## Crystals of four elements: formation energies

Formation energies, calculated with PBEsol in GPAW 26.7.0, for 9 crystals of four elements. Values are below. The mean atomic mass column comes from the formula, not from the calculations. The calculations say nothing about whether each crystal can be made. Some of them exist only on paper.

| crystal | structure | mean atomic mass (u) | formation energy (eV/atom) |
|---|---|---|---|
| BaSrHf2O6 | Cmmm | 67.79 | −3.39 |
| CsLaSn2O6 | I-42m | 60.52 | −2.07 |
| ZrGe2SnO6 | R3m | 45.12 | −1.96 |
| ZrMoCS | P3m1 | 57.81 | −0.89 |
| Hf3Co4Ni2Si6 | F222 | 70.47 | −0.81 |
| NaLiBi2Se4 | P4mm | 95.47 | −0.65 |
| MnSbS2Br | C2/m | 64.14 | −0.52 |
| PtPbTeS | R3m | 140.49 | −0.25 |
| Ga5InSb5As | Pmm2 | 95.60 | −0.14 |

Where the mean atomic mass is higher, the formation energy is mostly higher as well. BaSrHf2O6 is an exception with respect to ZrMoCS. Its mean atomic mass is higher (67.79 u against 57.81 u), but its formation energy is lower (−3.39 eV/atom against −0.89 eV/atom).